**Band gap and surface energy in films with (11-20) faces**

This table covers 8 films with (11-20) faces. It gives their band gap and surface energy, calculated with PBEsol. The program was VASP.

| crystal | crystal structure | film | band gap (eV) | surface energy (J/m²) |
|---|---|---|---|---|
| YAlO3(11-20) | P3m1 | 9.9 Å | 3.32 | -0.1 |
| YH2Cl(11-20) | P6/mmm | 15.2 Å | 0.72 | 0.6 |
| HfC(11-20) | P6_3mc | 7.6 Å | 0.00 | 0.3 |
| In2AsN(11-20) | P3m1 | 5.8 Å | 0.35 | 0.5 |
| GaAlAs2(11-20) | P3m1 | 4.0 Å | 1.86 | 0.6 |
| SrZrPI(11-20) | R3m | 6.0 Å | 0.00 | 0.7 |
| AlBN2(11-20) | P3m1 | 8.6 Å | 2.71 | 1.1 |
| SiGe2Pb(11-20) | R3m | 8.3 Å | 0.00 | 0.7 |

There is no clear link between the surface energy and the band gap in these data. The highest surface energy belongs to AlBN2(11-20), at 1.1 J/m². The lowest surface energy belongs to YAlO3(11-20), at -0.1 J/m².